**Table of calculated elastic constant C12, elastic constant C33, shear modulus and longitudinal speed of sound for crystals that contain tin**

The table lists the calculated elastic constant C12, elastic constant C33, shear modulus and longitudinal speed of sound of 9 crystals that contain tin. All values were obtained with PET-OMAD-S in UPET.

```
crystal      structure  C12 (GPa)  C33 (GPa)  shear modulus (GPa)  longitudinal speed of sound (km/s)
SnN3              R-3m         98     191.67                 39.2                                4.93
Si7Ge3Sn4          R3m         40     117.68                 25.6                                4.73
Si3Ge9Sn4         P3m1         40     116.31                 30.6                                4.43
Sn4Se3S5           R3m         23      76.92                 25.9                                3.81
GeSn              P3m1         34      93.45                 22.9                                3.78
Sn2Pb2TeSe3     P4/mmm         11     128.02                 21.9                                3.30
CuAg4AuSn6         R-3         73     125.25                 17.2                                3.28
GeSn2Pb4C        P-4m2         38      55.47                 11.6                                2.73
CaTl2Sn         P4/mmm         38      55.13                 16.0                                2.64
```

The shear moduli and longitudinal speeds of sound in the table are broadly correlated: crystals with a higher shear modulus mostly show a higher longitudinal speed of sound. This trend is not followed by Si3Ge9Sn4 and Si7Ge3Sn4. For Si3Ge9Sn4, the shear modulus is 30.6 GPa and the longitudinal speed of sound is 4.43 km/s, while for Si7Ge3Sn4 they are 25.6 GPa and 4.73 km/s. Thus the shear modulus of Si3Ge9Sn4 is higher, but its longitudinal speed of sound is lower. With 4.93 km/s, SnN3 has the highest longitudinal speed of sound of all crystals in the table, whereas the longitudinal speed of sound of CaTl2Sn is lowest, at 2.64 km/s.